Computed formation energy, maximum zone-centre phonon frequency without LO shift and lattice parameter c across crystals of space group Fmm2 that contain chlorine

Below are 6 crystals of space group Fmm2 that contain chlorine. For each, the table gives formation energy, maximum zone-centre phonon frequency without LO shift and lattice parameter c, calculated with PET-OMat-S in UPET.

```
crystal      formation energy (eV/atom)  max. phonon at Γ, no LO shift (cm⁻¹)  c (Å)
Cs2Au2Br5Cl                     -1.0752                                288.72  11.14
Na3VP2Cl2                       -0.7883                                494.00  12.02
Na3VAs2Cl2                      -0.7734                                399.25  12.11
Na3VSb2Cl2                      -0.7105                                321.08  11.31
Cu2SiP2Cl2                      -0.3065                                550.55  13.41
Cu2SnP2Cl2                      -0.2781                                432.66  12.99
```

The highest maximum zone-centre phonon frequency without LO shift belongs to Cu2SiP2Cl2 (550.55 cm⁻¹). The lowest maximum zone-centre phonon frequency without LO shift belongs to Cs2Au2Br5Cl (288.72 cm⁻¹). Lattice parameter c and maximum zone-centre phonon frequency without LO shift tend to move together. Where the lattice parameter c is larger, the maximum zone-centre phonon frequency without LO shift is mostly higher. Not every crystal fits. Na3VAs2Cl2 has a larger lattice parameter c than Na3VP2Cl2 (12.11 Å against 12.02 Å), but a lower maximum zone-centre phonon frequency without LO shift (399.25 cm⁻¹ against 494.00 cm⁻¹). A mean maximum zone-centre phonon frequency without LO shift of 492.40 cm⁻¹ holds for the 3 crystals that contain phosphorus. The remaining crystals average 336.35 cm⁻¹.